Values of minimum optical phonon frequency, formation energy and static permittivity were calculated for 7 crystals of two elements using r2SCAN in the unnamed code and are tabulated here.

```
crystal  structure  min. optical phonon at Γ (cm⁻¹)  formation energy (eV/atom)  static relative permittivity
HfO2        Pca2_1                           121.95                     -3.7815                         21.64
La2O3        P-3m1                           102.23                     -3.6855                         26.05
TiO2          Pbca                           123.29                     -3.3274                         61.52
Nb2O5         Pbam                            39.90                     -2.7971                         19.48
GaSe          Pnnm                            52.95                     -0.5962                         11.40
SnSe2        I-42d                            43.65                     -0.3870                          9.99
SiC       wurtzite                           270.81                     -0.3517                         10.00
```

Ranked by static permittivity, the crystals largely fall in the reverse order in formation energy, but the match is not exact. The tendency does not hold for TiO2 and HfO2. Although TiO2 has a higher static permittivity (61.52 against 21.64), its formation energy is higher (-3.3274 eV/atom against -3.7815 eV/atom). At -0.3517 eV/atom, the formation energy of SiC is the highest in the set. The formation energy of HfO2, -3.7815 eV/atom, is the lowest.